On the gap between filled and empty levels, maximum shift of a host atom and outward shift of the neighbours of point defects in crystals that contain tin

For 13 point defects in crystals that contain tin, the gap between filled and empty levels, maximum shift of a host atom and outward shift of the neighbours were calculated with rev-vdW-DF2 using VASP, and the results are given in the following table.

| crystal | crystal structure | defect | gap between filled and empty levels (eV) | max. shift of a host atom (Å) | mean outward shift of neighbours (Å) |
|---|---|---|---|---|---|
| SnSeS | P6_3mc | Sn vacancy, cell of 23 atoms | 0.47 | 1.1 | -0.04 |
| MoSnS4 | P-6m2 | S-on-Sn antisite, +2.4% biaxial strain in the (0001) plane, cell of 24 atoms | 0.00 | 0.1 | -0.05 |
| MgSnO2 | Pm | Mg vacancy (site 2 of 3), cell of 23 atoms | 1.10 | 0.9 | 0.21 |
| SnBiSbSe4 | R3m | Sn-on-Se antisite (next to 3 Bi and 3 Sb), cell of 28 atoms | 0.00 | 0.3 | 0.00 |
| HfSnSe4 | P-3m1 | Se vacancy (next to 3 Sn), cell of 23 atoms | 0.20 | 0.6 | 0.03 |
| SnSb2Te2S2 | R3m | Sb-on-Te antisite (3-fold site), cell of 28 atoms | 0.00 | 0.2 | -0.14 |
| GeSnO2 | P4/nmm | Ge-on-Sn antisite, −0.75% biaxial strain in the (001) plane, cell of 32 atoms | 0.90 | 0.1 | -0.06 |
| SnBiSbTe4 | R3m | Te-on-Sb antisite, cell of 28 atoms | 0.00 | 0.1 | 0.03 |
| SnICl | Pnma | Sn-on-Cl antisite, cell of 24 atoms | 0.00 | 0.4 | 0.12 |
| Ge3SnS4 | Pm | Ge-on-Sn antisite, cell of 32 atoms | 1.07 | 0.1 | -0.09 |
| SnPbO2 | P4mm | Pb vacancy, cell of 31 atoms | 0.00 | 0.2 | 0.19 |
| HfSnS4 | P-3m1 | S-on-Sn antisite, cell of 24 atoms | 0.92 | 0.1 | -0.09 |
| GeSnSeS | Pm | Se-on-S antisite (next to 3 Sn), cell of 32 atoms | 0.54 | 0.1 | 0.08 |

For the 3 crystals in the table that contain germanium, the gap between filled and empty levels averaged 0.84 eV. The remaining crystals averaged 0.27 eV. No clear relation between the outward shift of the neighbours and the gap between filled and empty levels was apparent in this table.